## Table of lattice parameter a and density for crystals of space group R32 that contain nitrogen

We look at 6 crystals of space group R32 that contain nitrogen. The table gives their lattice parameter a and density. The values were calculated in MACE with MACE-MPA-0+D3(BJ). The mean atomic mass does not come from the calculations. It is found from the formula alone.

\begin{tabular}{lrrr}
\hline
crystal & a (Å) & mean atomic mass (u) & density (g/cm³) \\
\hline
AlB5N6 & 4.5155 & 13.8 & 2.448 \\
Na2NbNO6 & 5.4058 & 24.9 & 3.028 \\
Al5BN6 & 5.4273 & 19.1 & 3.347 \\
Al5GaN6 & 5.7007 & 24.1 & 4.031 \\
ScAl5N6 & 5.7816 & 22.0 & 3.574 \\
Al5InN6 & 5.8098 & 27.8 & 4.374 \\
\hline
\end{tabular}

As a rule, the lattice parameter a is larger in the crystals whose density is higher. The rule is not strict. The trend has exceptions. One is Al5GaN6. Its density is 4.031 g/cm³, above the 3.574 g/cm³ of ScAl5N6. But its lattice parameter a, 5.7007 Å, is smaller than the 5.7816 Å of ScAl5N6. Of all the crystals, Al5InN6 has the largest lattice parameter a. It is 5.8098 Å. At the other end stands AlB5N6, with 4.5155 Å.